# Distance to the site's neighbours, substitution energy and change in volume per atom in phosphorus-doped crystals that contain tellurium

For 13 phosphorus-doped crystals that contain tellurium I computed the distance to the site's neighbours, substitution energy and change in volume per atom using MACE-MPA-0 as implemented in MACE. The values are collected below.

```
crystal      crystal structure                                                               defect  mean distance to neighbours (Å)  substitution energy (eV)  change in volume (%)
MgZn3TeS3                 P3m1                                            P-doped, cell of 32 atoms                             2.32                     0.432                 −2.52
Ga2TeSe2                I4_1md                                            P-doped, cell of 30 atoms                             2.34                     1.242                  0.04
Zn2Cd2TeSe3               Pmm2                                            P-doped, cell of 32 atoms                             2.41                     1.122                 −0.91
Ga2Ag2Te3S                  C2                                            P-doped, cell of 32 atoms                             2.42                     0.680                 −2.21
Mg4Te2SeS                   Pm                                            P-doped, cell of 32 atoms                             2.49                     1.692                  0.55
Cd3Hg3Te4S2                 Pm                                            P-doped, cell of 24 atoms                             2.51                     0.916                 −3.05
Cd5Te4Se                    Cm                                            P-doped, cell of 30 atoms                             2.53                     0.864                 −2.33
CdTe               zinc blende                                            P-doped, cell of 32 atoms                             2.53                     0.847                 −2.35
Cd5Hg2Te6Se               Imm2                                            P-doped, cell of 28 atoms                             2.53                     0.969                 −2.56
Hf5Te4                    I4/m                                            P-doped, cell of 27 atoms                             2.70                    −0.592                 −1.17
GeSb2Te4                  R-3m                                            P-doped, cell of 28 atoms                             2.88                     1.003                 −2.17
PbTe                 rock salt                                            P-doped, cell of 32 atoms                             3.05                     1.602                 −1.12
KBiTe2                    R-3m  P-doped, −0.8% biaxial strain in the (0001) plane, cell of 28 atoms                             3.19                     1.383                 −0.87
```

Where the change in volume per atom is larger, the substitution energy tends to be higher too, with some exceptions. Compare P-doped Hf5Te4 with P-doped Cd5Hg2Te6Se: the first has the larger change in volume per atom (−1.17 % against −2.56 %) and still the lower substitution energy (−0.592 eV against 0.969 eV). The substitution energy ranges from −0.592 eV for P-doped Hf5Te4 to 1.692 eV for P-doped Mg4Te2SeS.